Overview of Debye temperature and maximum zone-centre phonon frequency without LO shift for crystals of space group P4/mmm that contain ruthenium

You'll find 9 crystals of space group P4/mmm that contain ruthenium listed below together with their Debye temperature and maximum zone-centre phonon frequency without LO shift, each calculated with PET-OMat-S using UPET.

```
crystal      elastic Debye temperature (K)  max. phonon at Γ, no LO shift (cm⁻¹)
Al2CuRu                                498                                   412
Al6Co3PtRu2                            473                                   377
TaNbRu6                                413                                   196
MnGa2Ru                                320                                   218
Ru3WSi2                                466                                   410
Al5Ni2PtRu2                            444                                   371
VRuN2                                  473                                   487
Al7Cu2Ru5                              494                                   392
Ta2NbRu3                               311                                   191
```

The Debye temperature is highest for Al2CuRu, at 498 K, and lowest for Ta2NbRu3, at 311 K. If you compare two crystals, the one with the higher Debye temperature usually has the higher maximum zone-centre phonon frequency without LO shift as well. The trend breaks down for Al6Co3PtRu2 and Ru3WSi2. Although Al6Co3PtRu2 has the higher Debye temperature of the two (473 K and 466 K), its maximum zone-centre phonon frequency without LO shift is lower than that of Ru3WSi2 (377 cm⁻¹ and 410 cm⁻¹). Averaged over the 4 crystals that contain aluminium, the Debye temperature is 477 K. For the others it is 397 K.